Calculated values for point defects in crystals that contain germanium: maximum gap near the Fermi level and change in volume per atom

Here we turn to 20 point defects in crystals that contain germanium. Their maximum gap near the Fermi level and change in volume per atom, as listed in the table, come from calculations with r2SCAN performed in VASP 6.6.1.

```
crystal     crystal structure                      defect  max. gap near the Fermi level (eV)  change in volume (%)
Si3GeO8                  Immm  Ga-doped, cell of 36 atoms                                4.59                  2.32
Al4GeO8                  C2/m  Cd-doped, cell of 26 atoms                                3.49                  5.98
Mg2SiGeN4                  Pc   S-doped, cell of 32 atoms                                3.14                  4.57
Si2GeN4                spinel   C-doped, cell of 28 atoms                                2.82                  1.12
GeSnO4                P-42_1m  Ga-doped, cell of 24 atoms                                2.13                 −1.88
In2SiGeO7                  Cm   N-doped, cell of 33 atoms                                1.87                  0.84
Ge3N4                   Fd-3m  Mn-doped, cell of 28 atoms                                1.73                 −0.30
GeC               zinc blende   N-doped, cell of 32 atoms                                1.58                 −0.30
Si3Ge3N8                 R-3m   C-doped, cell of 28 atoms                                1.24                  1.08
GeSn3O8                  Immm   F-doped, cell of 24 atoms                                1.18                  3.13
Cd2GeSn2O8               C2/m  Sb-doped, cell of 26 atoms                                1.14                  1.35
Si4Ge                      Cm   P-doped, cell of 30 atoms                                0.84                 −0.78
SiGe                     Imm2                       10% S                                0.70                  2.17
Ca2Ge                    Pnma                    12.5% As                                0.68                 −0.32
Si5Ge                      Cm                    16.7% Sb                                0.54                  1.16
Si3Ge2                   Imm2  Ga-doped, cell of 30 atoms                                0.40                  0.09
Si3Ge                  Pmc2_1  Ga-doped, cell of 32 atoms                                0.32                  0.04
Si7Ge                      Cm                    7.14% Al                                0.29                  1.61
ZnCu2GeSe4              I-42m                    12.5% Pb                                0.28                  5.52
Si10GeSn                   Cm                     3.33% P                                0.23                 −0.53
```

Across these crystals, change in volume per atom and maximum gap near the Fermi level appear to vary independently of one another. The change in volume per atom ranges from −1.88 % for Ga-doped GeSnO4 to 5.98 % for Cd-doped Al4GeO8.